Values of Fermi velocities were computed with AM05 in Quantum ESPRESSO 7.5 for 8 crystals of space group I4/mmm. They are listed below. The geometries were taken from earlier relaxations with PBEsol. Unlike the other columns, the mean atomic mass is not calculated but taken from the formula.

<table>
<tr><th>crystal</th><th>mean atomic mass (u)</th><th>mean Fermi velocity (×10⁵ m/s)</th></tr>
<tr><td>CuPd3</td><td>96</td><td>2.425</td></tr>
<tr><td>AgPd3</td><td>107</td><td>2.487</td></tr>
<tr><td>RbBr3</td><td>81</td><td>3.171</td></tr>
<tr><td>RbI3</td><td>117</td><td>4.858</td></tr>
<tr><td>TaPd3</td><td>125</td><td>5.366</td></tr>
<tr><td>Au3Sn</td><td>177</td><td>9.005</td></tr>
<tr><td>Pt2Si</td><td>139</td><td>10.546</td></tr>
<tr><td>In3Sn</td><td>116</td><td>12.008</td></tr>
</table>

- For most crystals in the table, a higher Fermi velocity corresponds to a higher mean atomic mass.
- In3Sn has a higher Fermi velocity than TaPd3 (12.008 ×10⁵ m/s against 5.366 ×10⁵ m/s), but its mean atomic mass is lower (116 u against 125 u).
- Averaged over the 3 crystals that contain palladium, the Fermi velocity is 3.426 ×10⁵ m/s, compared with 7.918 ×10⁵ m/s for the remaining crystals.